Below are effective hole mass, formation energy and volume per atom of 9 crystals of space group P4_2/mnm, calculated with PBE using VASP 6.6.1.

```
crystal    hole mass (mₑ)  formation energy (eV/atom)  volume per atom (Å³)
TiO2                3.310                      -3.040                10.679
CaTa2O6             2.649                      -2.970                12.917
SrLi4B2O6           2.198                      -2.454                10.975
MgNb2O6             2.095                      -2.746                11.658
Ta2ZnO6             1.984                      -2.537                11.853
Li3AgO3             1.730                      -1.359                10.852
Ga3Fe               1.684                      -0.238                16.114
SnO2                1.460                      -1.643                12.617
Al2TeO6             1.306                      -2.153                 9.957
```

Where the effective hole mass is larger, the formation energy is mostly lower. Compare Li3AgO3 and Al2TeO6: the effective hole mass of Li3AgO3 is larger (1.730 mₑ against 1.306 mₑ), while its formation energy is higher (-1.359 eV/atom against -2.153 eV/atom). TiO2 tops the table in effective hole mass with 3.310 mₑ, while Al2TeO6 sits at the bottom with 1.306 mₑ.

PBE tends to overestimate volumes slightly, so the densities here are likely slightly low.